We calculated the shear modulus, basal-plane thermal expansion coefficient at 300 K and elastic constant C11 of 8 crystals that contain hydrogen with PET-OMAD-S in UPET 0.3.1. The results are collected in the table below.

\begin{tabular}{lrrrr}
\hline
crystal & structure & shear modulus (GPa) & basal-plane thermal expansion coefficient at 300 K (×10⁻⁶/K) & C11 (GPa) \\
\hline
CaGeBH & P3m1 & 76.47 & 21.3 & 240.09 \\
CaAlSiH & P3m1 & 38.34 & 6.3 & 143.23 \\
BaGaSiH & P3m1 & 36.01 & 7.5 & 117.89 \\
BaGaGeH & P3m1 & 30.56 & 8.1 & 104.52 \\
SrGaSnH & P3m1 & 27.67 & 14.0 & 99.89 \\
CaGaSnH & P3m1 & 25.58 & 17.4 & 99.42 \\
MgH2 & rutile & 30.36 & 4.7 & 70.96 \\
LiHF2 & R-3m & 21.64 & 50.0 & 70.13 \\
\hline
\end{tabular}

Among these crystals, the shear modulus ranges from 21.64 GPa for LiHF2 to 76.47 GPa for CaGeBH. The shear modulus and the elastic constant C11 tend to rise together: a higher shear modulus usually goes with a higher elastic constant C11. MgH2 and SrGaSnH do not follow this tendency. MgH2 has the higher shear modulus (30.36 GPa against 27.67 GPa), but its elastic constant C11 is lower (70.96 GPa against 99.89 GPa).